The table lists the density and volume per atom of 13 crystals that contain gallium, calculated with PET-MAD-S 1.6 in UPET. The mean atomic mass is not a calculated result but follows from the formula.

| crystal | structure | mean atomic mass (u) | density (g/cm³) | volume per atom (Å³) |
|---|---|---|---|---|
| GaIn2N3 | I4/mmm | 56.90 | 8.122 | 11.6 |
| GaCuTe2 | R-3m | 97.12 | 7.114 | 22.7 |
| GaIn2Sb2As | C2 | 102.97 | 6.831 | 25.0 |
| Y3Ga2InN6 | Cm | 50.42 | 6.561 | 12.8 |
| Ti5Ga4 | P6_3/mcm | 57.58 | 6.028 | 15.9 |
| Ga2AsN | F-43m | 57.09 | 5.573 | 17.0 |
| Ga3AlN4 | P-43m | 36.52 | 5.447 | 11.1 |
| AlGa3In4Sb4As4 | R3m | 92.63 | 5.358 | 28.7 |
| AlGa7Sb8 | Pmm2 | 93.07 | 5.332 | 29.0 |
| AlGa5In2As8 | I-4m2 | 75.29 | 5.168 | 24.2 |
| Al2Ga3As2P3 | Imm2 | 50.59 | 3.939 | 21.3 |
| K2GaBO4 | F-43m | 27.84 | 3.453 | 13.4 |
| Al3Ga2P5 | R3m | 37.53 | 3.053 | 20.4 |

Of the crystals listed, AlGa7Sb8 has the largest volume per atom (29.0 Å³) and Ga3AlN4 the smallest volume per atom (11.1 Å³). Where the volume per atom is larger, the mean atomic mass is usually higher as well. The tendency does not hold for Al2Ga3As2P3 and Ti5Ga4. Although Al2Ga3As2P3 has the larger volume per atom, 21.3 Å³ compared with 15.9 Å³, its mean atomic mass of 50.59 u is lower than the 57.58 u of Ti5Ga4.

These calculations do not establish whether all of the crystals can be made. Some of them exist only on paper.